The following table gives calculated ionisation energy and minimum direct gap for 7 films with (0001) faces that contain oxygen. The calculations used HSE06@PBE and were carried out with GPAW 26.7.0. The geometries used here were obtained from an earlier relaxation with PBE.

```
crystal,crystal structure,film,ionisation energy (eV),minimum direct gap (eV)
YGa3O6(0001),–,"9 Å, Y at the surface",3.910,3.116
LuGa3O6(0001),–,"9 Å, Lu at the surface",4.376,3.310
MgSiO3(0001),R-3,4.6 Å,5.877,4.928
MgGeO3(0001),R-3,9.3 Å,7.163,5.399
SnO2(0001),P3_121,8.5 Å,8.937,3.367
SiO2(0001),P3_221,5.5 Å,9.669,5.391
GeO2(0001),P3_121,11.5 Å,9.729,5.367
```

Crystals with a higher ionisation energy tend to have a larger minimum direct gap as well, although the relation is not strict. One case that departs from this is GeO2(0001), whose ionisation energy of 9.729 eV exceeds the 7.163 eV of MgGeO3(0001), while its minimum direct gap of 5.367 eV is smaller than the 5.399 eV of MgGeO3(0001). Within the table, the minimum direct gap is largest for MgGeO3(0001), at 5.399 eV, and smallest for YGa3O6(0001), at 3.116 eV.